### Data memo: density and volume per atom of crystals that contain oxygen

The table lists the density and volume per atom of 10 crystals that contain oxygen, calculated with optB88-vdW in SIESTA. The mean atomic mass is given for reference. It comes from the formula, not from the calculations.

```
crystal             mean atomic mass (u)  density (g/cm³)  volume per atom (Å³)
HfO2 (P2_12_12)                    70.16             10.6                10.980
LuScBr2O2 (P4mm)                   68.62              6.0                19.042
TiSnPb2O6 (P4/mmm)                 67.70              8.4                13.408
BaSr3O4 (Pm-3m)                    58.02              5.2                18.507
LaScTa2O8 (Cm)                     56.15              7.0                13.403
La3ScO6 (R3)                       55.77              5.8                15.864
CsO2 (I4/mmm)                      54.97              4.0                22.584
LiInO (Pma2)                       45.92              4.6                16.481
TiRu3O8 (C2/m)                     39.92              6.2                10.700
TiSiSn2O8 (C2/m)                   36.78              5.5                11.011
```

CsO2 has the largest volume per atom in the table, 22.584 Å³, and TiRu3O8 the smallest, 10.700 Å³. As a rule, the density is lower for the crystals whose volume per atom is larger. Compare LuScBr2O2 and LiInO. The volume per atom is 19.042 Å³ for LuScBr2O2 and 16.481 Å³ for LiInO, and the density is 6.0 g/cm³ for LuScBr2O2 and 4.6 g/cm³ for LiInO. The crystal with the larger volume per atom thus has the higher density, against the tendency. Mean atomic mass: 68.62 u for LuScBr2O2, 45.92 u for LiInO. This explains why LuScBr2O2 is denser than LiInO despite its larger volume per atom, as density equals mean atomic mass over volume per atom. The 3 crystals that contain titanium have a mean volume per atom of 11.706 Å³. The others average 16.694 Å³. HfO2 and TiSiSn2O8 have nearly the same volume per atom (10.980 Å³ and 11.011 Å³) but clearly different densities (10.6 g/cm³ and 5.5 g/cm³).